## Work function and density of states near the Fermi level across a set of films that contain tungsten

Here are 8 films that contain tungsten with their work function and density of states near the Fermi level. Every value comes from an r2SCAN calculation in the unnamed plane-wave code. Before these calculations, the structures had been relaxed with PBEsol.

```
crystal           crystal structure                    film  work function (eV)  DOS within 0.2 eV of the Fermi level (states/eV per atom)
TiW2(100)                      Fmmm                   6.3 Å                 3.9                                                       1.18
Ta5Nb2W5Mo3(100)                  –  8 Å, Nb at the surface                 4.0                                                       1.01
WMo2(001)                      Cmcm                   4.4 Å                 4.5                                                       0.90
ZrWC2(11-20)                      –   9 Å, W at the surface                 3.9                                                       0.47
TiWC2(11-20)                   R-3m                   7.6 Å                 4.1                                                       0.46
WSiC2(11-20)                    R3m                   9.3 Å                 4.7                                                       0.36
VWO4(100)                      Cmmm                   6.6 Å                 4.7                                                       0.34
Zr3TiW2C6(11-20)                  –  9 Å, Ti at the surface                 3.1                                                       0.33
```

There is no clear pattern between density of states near the Fermi level and work function across these crystals. The mean work function is 3.7 eV for the 3 crystals that contain titanium and 4.4 eV for all the others.